The maximum gap near the Fermi level and distance to the site's neighbours of 14 point defects in crystals that contain cadmium are given in the table below. None of these values is measured: each was calculated with r2SCAN in VASP.

| crystal | crystal structure | defect | max. gap near the Fermi level (eV) | mean distance to neighbours (Å) |
|---|---|---|---|---|
| Al2CdS4 | I-4 | Zn-doped, cell of 35 atoms | 3.09 | 2.324 |
| ZnIn4CdO8 | F-43m | Sn-doped, cell of 28 atoms | 1.46 | 2.113 |
| CsCdF3 | cubic perovskite | Hg-doped, cell of 35 atoms | 3.31 | 2.307 |
| CdSe | wurtzite | 5.56% Sb | 0.76 | 2.758 |
| Zn3Cd3SeS5 | Cm | Li-doped, cell of 24 atoms | 1.85 | 2.469 |
| CdTe | zinc blende | Ni-doped, cell of 32 atoms | 0.56 | 2.568 |
| Cd3Hg2SeS4 | I-4m2 | Sb-doped, cell of 30 atoms | 0.70 | 2.642 |
| Cd5Se2S3 | I-4m2 | 10% Ag | 1.07 | 2.566 |
| Cd3Te2Se | P31m | 8.33% As | 0.81 | 2.598 |
| Cd2HgSe3 | I-4m2 | Cl-doped, cell of 30 atoms | 0.39 | 2.824 |
| CdS | rock salt | 6.25% Sb | 0.24 | 2.727 |
| Cd3SeS2 | P3m1 | 8.33% Ga | 0.91 | 2.418 |
| CdSnF6 | R-3 | In-doped, cell of 32 atoms | 4.21 | 2.143 |
| Na2CdSiO4 | C222_1 | In-doped, cell of 32 atoms | 2.58 | 2.036 |

In-doped CdSnF6 comes out with the largest maximum gap near the Fermi level in the table, 4.21 eV, whilst CdS with 6.25% Sb has the smallest maximum gap near the Fermi level, 0.24 eV. The data suggest that the distance to the site's neighbours tends to decrease as the maximum gap near the Fermi level increases, even if not every crystal follows this. Zn-doped Al2CdS4 goes against this. Its maximum gap near the Fermi level is larger than that of Sn-doped ZnIn4CdO8 (3.09 eV against 1.46 eV), yet its distance to the site's neighbours is larger (2.324 Å against 2.113 Å). Another case that does not fit is Hg-doped CsCdF3 against In-doped Na2CdSiO4. Although Hg-doped CsCdF3 has the larger maximum gap near the Fermi level, at 3.31 eV rather than 2.58 eV, its distance to the site's neighbours of 2.307 Å is larger than the 2.036 Å calculated for In-doped Na2CdSiO4. Averaged over the 7 crystals that contain selenium, the maximum gap near the Fermi level is 0.93 eV, compared with 2.21 eV for the rest.